### Density, volume per atom and minimum direct gap across a set of crystals that contain lutetium

Using optB88-vdW in SIESTA 5.4.2, density, volume per atom and minimum direct gap were calculated for 11 crystals that contain lutetium, and the table gives the results.

```
crystal	density (g/cm³)	volume per atom (Å³)	minimum direct gap (eV)
LiLu4GaS8 (F-43m)	5.3	23.1	0.28
LiLu4AlS8 (F-43m)	5.1	22.8	1.08
LuScI2O2 (P4mm)	6.3	22.1	2.64
RbLuS2 (R-3m)	5.1	26.2	2.97
LuHfAlO5 (Amm2)	7.2	13.4	3.60
LuScBr2O2 (P4mm)	6.0	19.0	3.69
Lu2O3 (P-3m1)	10.2	13.0	3.81
LiLuH2F2 (R3m)	5.1	12.1	3.86
NaLuO2 (I4_1/amd)	7.3	13.0	3.98
LuAlO3 (R32)	7.3	11.3	4.15
LaLuAl2O6 (R32)	7.2	10.8	4.78
```

A tendency is clear: where the minimum direct gap is larger, the volume per atom is mostly smaller. RbLuS2 runs against this: its minimum direct gap is larger than that of LiLu4AlS8 (2.97 eV against 1.08 eV), yet its volume per atom, 26.2 Å³, is larger than the 22.8 Å³ of LiLu4AlS8. A mean volume per atom of 24.0 Å³ belongs to the 3 crystals that contain sulfur. For the remaining crystals it is 14.3 Å³. With 26.2 Å³, RbLuS2 has the largest volume per atom in the table, while LaLuAl2O6 has the smallest, 10.8 Å³.